**Computed layer spacing and mean nearest-neighbour distance of sheets that contain selenium**

Below are 14 sheets that contain selenium. Their layer spacing and mean nearest-neighbour distance come from calculations with PET-OMAD-S+D3(BJ), run in UPET.

| crystal | form | layer spacing (Å) | mean nearest-neighbour distance (Å) |
|---|---|---|---|
| ZnBi2Se4 | 2 layers | 12.272 | 2.738 |
| BiSb5Te6Se3 | 2 layers | 9.624 | 2.951 |
| ScSbTeSe2 | 3 layers | 9.439 | 2.760 |
| Sb2TeSe2 | 2 layers | 9.426 | 2.877 |
| Bi2Se3 | 2 layers | 9.314 | 2.864 |
| Sb2TeSeS | 3 layers | 9.267 | 2.791 |
| As2Se3 | 2 layers | 8.897 | 2.626 |
| InSe | parallel, Se over Se | 8.806 | 2.625 |
| In2SeS | turned 180°, S over Se | 8.679 | 2.567 |
| In8Se5S3 | 2 layers | 7.990 | 2.561 |
| WMoSe2S2 | 2 layers | 6.000 | 2.423 |
| W2SeS3 | 4 layers | 5.968 | 2.408 |
| MoSeS | parallel, Se over a hollow | 5.966 | 2.423 |
| SnSeS | parallel, S over S | 5.689 | 2.615 |

Sorting the rows by mean nearest-neighbour distance reveals a pattern. Crystals whose mean nearest-neighbour distance is larger tend to have a layer spacing that is larger, though not in every case. Sb2TeSe2 and ZnBi2Se4 go against this tendency. Sb2TeSe2 has the larger mean nearest-neighbour distance of the two (2.877 Å and 2.738 Å), but its layer spacing of 9.426 Å is smaller than that of ZnBi2Se4, which is 12.272 Å. Compare As2Se3 with SnSeS. With a mean nearest-neighbour distance of 2.626 Å and 2.615 Å, the two are close. With a layer spacing of 8.897 Å and 5.689 Å, they are not. BiSb5Te6Se3 has the largest mean nearest-neighbour distance in the table, 2.951 Å. At the other end, W2SeS3 has the smallest mean nearest-neighbour distance, 2.408 Å.